For 10 crystals of space group P-3m1, the table gives volume per atom and density of states near the Fermi level as calculated with r2SCAN+D3(BJ) in the unnamed code. Unlike the other columns, the mean atomic mass comes from the formula, not from the calculations.

```
crystal,volume per atom (Å³),DOS within 0.2 eV of the Fermi level (states/eV per atom),mean atomic mass (u)
YI,35.5,1.45,108
ZrSnTe4,31.9,0.25,120
Sb2Te,31.7,0.07,124
YBr,30.6,1.38,84
YCl,27.7,1.36,62
Zr3CN2,12.3,0.29,52
Hf3CN2,11.8,0.25,96
Sc2VN3,10.1,0.27,30
WMoN2,9.9,0.42,77
Ti3CN2,9.6,0.37,31
```

YI shows the largest volume per atom here (35.5 Å³), Ti3CN2 the smallest (9.6 Å³). The volume per atom and the mean atomic mass tend to rise together: a crystal whose volume per atom is larger usually has a higher mean atomic mass. Compare YI with Sb2Te: YI has the larger volume per atom, 35.5 Å³ against 31.7 Å³, and still its mean atomic mass (108 u) is lower than that of Sb2Te (124 u). Step by step down the group, the volume per atom goes up: YCl 27.7 Å³, YBr 30.6 Å³, YI 35.5 Å³. Taking the 5 crystals that contain nitrogen as one group, their mean volume per atom is 10.7 Å³, against 31.5 Å³ for the rest.